The following table holds the substitution energy and density of states near the Fermi level of 18 point defects in crystals that contain germanium. Each value was obtained from an r2SCAN calculation in VASP.

```
crystal      crystal structure                      defect  substitution energy (eV)  DOS within 0.4 eV of the Fermi level (states/eV per atom)
Ni2Pt2SiGe3                 Pm  Pb-doped, cell of 32 atoms                      4.52                                                      0.376
Si2GeC                    P3m1  Bi-doped, cell of 36 atoms                      2.98                                                      0.208
WSiGe                     C2/m  In-doped, cell of 36 atoms                      1.16                                                      0.186
WGe2                    I4/mmm  Sn-doped, cell of 27 atoms                      0.97                                                      0.228
Hf2Ge                   I4/mcm  Ga-doped, cell of 24 atoms                      0.59                                                      0.442
Ti2SiGe                   C2/m  Sb-doped, cell of 28 atoms                      0.35                                                      0.577
Si5Ge2C3                    Cm   P-doped, cell of 30 atoms                      0.34                                                      0.120
Ge                       Pm-3m  Sn-doped, cell of 32 atoms                      0.30                                                      0.439
GeSn                      Imm2  As-doped, cell of 30 atoms                      0.19                                                      0.130
MnCo2Ge                Heusler  Ga-doped, cell of 32 atoms                      0.11                                                      0.418
WMoSi3Ge                  P4mm  Nb-doped, cell of 24 atoms                      0.02                                                      0.178
SiGeSn2                   P3m1  In-doped, cell of 32 atoms                      0.00                                                      0.114
Hf4Co7Ge6                Im-3m  Zr-doped, cell of 34 atoms                     -0.08                                                      0.494
Ge2Sn3                      Cm  In-doped, cell of 30 atoms                     -0.13                                                      0.426
Ti4Si3Ge                  Fmmm  Al-doped, cell of 32 atoms                     -0.13                                                      0.550
Si2GeSnC2                 P3m1   B-doped, cell of 36 atoms                     -0.20                                                      0.055
Ge3Sn                     P3m1  Ga-doped, cell of 36 atoms                     -0.26                                                      0.099
V3Ge                     Pm-3n  Si-doped, cell of 32 atoms                     -0.50                                                      1.187
```

The density of states near the Fermi level does not follow the substitution energy in any evident way. Of all crystals in the table, Si-doped V3Ge has the highest density of states near the Fermi level, at 1.187 states/eV per atom. The lowest density of states near the Fermi level belongs to B-doped Si2GeSnC2, at 0.055 states/eV per atom. A mean density of states near the Fermi level of 0.128 states/eV per atom holds for the 3 crystals that contain carbon. The rest have a mean of 0.390 states/eV per atom. Only neutral defects are treated. The pure elements serve as the source and sink for the atoms exchanged.